# Calculated values of effective electron mass, minimum direct gap and effective hole mass for crystals that contain oxygen

The following table reports calculated effective electron mass, minimum direct gap and effective hole mass for 7 crystals that contain oxygen, obtained with TPSS in VASP. Structural relaxation had been carried out separately with PBE before the properties were computed. The mean atomic mass is included for reference and is fixed by the formula, independent of the calculations.

```json
[
  {"crystal": "Sc2ZrHfO7 (Cmc2_1)", "electron mass (mₑ)": 2.4, "mean atomic mass (u)": 43, "minimum direct gap (eV)": 3.27, "hole mass (mₑ)": 1.49},
  {"crystal": "La4Zr3O12 (R-3)", "electron mass (mₑ)": 1.6, "mean atomic mass (u)": 54, "minimum direct gap (eV)": 4.11, "hole mass (mₑ)": 1.17},
  {"crystal": "Li2TaSbO6 (R3)", "electron mass (mₑ)": 0.7, "mean atomic mass (u)": 41, "minimum direct gap (eV)": 3.51, "hole mass (mₑ)": 2.17},
  {"crystal": "HfSnPb2O6 (Pmm2)", "electron mass (mₑ)": 0.4, "mean atomic mass (u)": 81, "minimum direct gap (eV)": 2.37, "hole mass (mₑ)": 0.66},
  {"crystal": "CsInSO (Pmm2)", "electron mass (mₑ)": 0.3, "mean atomic mass (u)": 74, "minimum direct gap (eV)": 0.75, "hole mass (mₑ)": 1.20},
  {"crystal": "AlInCdO4 (R3m)", "electron mass (mₑ)": 0.2, "mean atomic mass (u)": 45, "minimum direct gap (eV)": 1.10, "hole mass (mₑ)": 2.81},
  {"crystal": "Zn3Ga2O6 (R3m)", "electron mass (mₑ)": 0.2, "mean atomic mass (u)": 39, "minimum direct gap (eV)": 0.93, "hole mass (mₑ)": 0.90}
]
```

In general, the minimum direct gap increases with the effective electron mass, so that a larger effective electron mass mostly goes along with a larger minimum direct gap. Comparing CsInSO and AlInCdO4 shows a deviation from this behaviour, since CsInSO combines a larger effective electron mass (0.3 mₑ against 0.2 mₑ) with a minimum direct gap that is smaller (0.75 eV against 1.10 eV). With a minimum direct gap of 4.11 eV, La4Zr3O12 stands at the upper end of the range, while CsInSO, at 0.75 eV, marks the lower end.